**Results for crystals that contain iron: volume per atom and Fermi velocity**

The table that follows gives calculated values of volume per atom and Fermi velocity for 10 crystals that contain iron. All calculations were run in VASP with revTPSS.

| crystal | structure | volume per atom (Å³) | mean Fermi velocity (×10⁵ m/s) |
|---|---|---|---|
| Fe2PBr | R-3m | 14.6 | 1.681 |
| FePt | CsCl type | 13.8 | 3.368 |
| FePd | CsCl type | 13.6 | 3.032 |
| Fe2CoPb | F-43m | 13.5 | 3.113 |
| MnFeNiPt | P4mm | 12.6 | 4.056 |
| MnFeNiPd | P4mm | 12.6 | 3.842 |
| Fe3As | Cu3Au type | 12.1 | 3.733 |
| GaFe2Co | F-43m | 11.2 | 2.686 |
| FeNi | CsCl type | 11.1 | 2.745 |
| Fe3Si | Cu3Au type | 11.0 | 2.683 |

No crystal in the table exceeds MnFeNiPt in Fermi velocity (4.056 ×10⁵ m/s), and none falls below Fe2PBr (1.681 ×10⁵ m/s). In this set, knowing the Fermi velocity of a crystal says little about its volume per atom. Averaged over the 3 crystals that contain nickel, the Fermi velocity is 3.548 ×10⁵ m/s, whereas the others average 2.899 ×10⁵ m/s. Along FeNi 2.745 ×10⁵ m/s, FePd 3.032 ×10⁵ m/s, FePt 3.368 ×10⁵ m/s, where only one element changes as one goes down its group, the Fermi velocity grows from each member to the next.